This table gives calculated values of the substitution energy, distance to the site's neighbours and change in volume per atom for 11 nitrogen-doped crystals. The calculations were carried out with MACE-MPA-0 in MACE.

| crystal | crystal structure | defect | substitution energy (eV) | mean distance to neighbours (Å) | change in volume (%) |
|---|---|---|---|---|---|
| Ca4P2O | I4/mmm | N-doped, cell of 35 atoms | 4.092 | 2.27 | 0.235 |
| Zr3O | R-3c | N-doped, cell of 32 atoms | 2.173 | 2.26 | −0.313 |
| Al2Mo3C | P4_132 | N-doped, cell of 24 atoms | −0.627 | 2.15 | −0.211 |
| Ge | diamond | N-doped, cell of 32 atoms | 1.710 | 2.11 | −2.746 |
| MgZn3O4 | Pm-3m | N-doped, cell of 32 atoms | 4.073 | 2.10 | −0.191 |
| Si2GeC | P6_3mc | N-doped, cell of 32 atoms | −0.544 | 2.05 | 1.473 |
| AlRuO4 | P2_1/c | N-doped, cell of 36 atoms | 3.945 | 2.01 | 0.744 |
| TiSiC2 | P3m1 | N-doped, cell of 48 atoms | −2.844 | 1.97 | −0.276 |
| PbTiO3 | Pmm2 | N-doped, +0.75% biaxial strain in the (100) plane, cell of 30 atoms | 4.075 | 1.96 | 0.618 |
| GaAlP2 | R3m | N-doped, cell of 28 atoms | 0.024 | 1.96 | −4.015 |
| YNbO4 | P2/c | N-doped, cell of 24 atoms | 4.561 | 1.94 | 0.289 |

Among the crystals in the table, N-doped Ca4P2O has the largest distance to the site's neighbours, at 2.27 Å, and N-doped YNbO4 the smallest, at 1.94 Å. The change in volume per atom does not follow the distance to the site's neighbours in any evident way here. Little separates N-doped TiSiC2 and N-doped GaAlP2 in distance to the site's neighbours (1.97 Å and 1.96 Å), but their change in volume per atom clearly differs, at −0.276 % and −4.015 % respectively.

These are neutral defects, and their energies assume that atoms are exchanged with the pure elements.